This table collects calculated birefringence and density for 12 crystals that contain chlorine. The method throughout is PBE, and the program is the unnamed code.

```
crystal     structure  birefringence, extraordinary less ordinary index  density (g/cm³)
PbCl2          rutile                                              0.05            4.453
CsCl        rock salt                                              0.00            3.155
Ag4Br3Cl        Pm-3m                                              0.00            6.050
YClO           P4/nmm                                             -0.07            4.506
BaCa3Cl4F4       I4mm                                             -0.03            3.364
Rb2SnCl6        Fm-3m                                              0.00            2.928
Ag4BrCl3        Pm-3m                                              0.00            5.615
Na2SnCl6        Fm-3m                                              0.00            2.502
Rb2ZrCl6        Fm-3m                                              0.00            2.751
SrCl2        fluorite                                              0.00            3.016
KCl         rock salt                                              0.00            1.905
Cs2ZrCl6        Fm-3m                                              0.00            3.027
```

Of the crystals listed, Ag4Br3Cl has the highest density, at 6.050 g/cm³, and KCl has the lowest density, at 1.905 g/cm³. Sorting the table by the birefringence leaves the density without any clear pattern.

Volumes from PBE are usually a little larger than measured ones, which makes the densities slightly too low.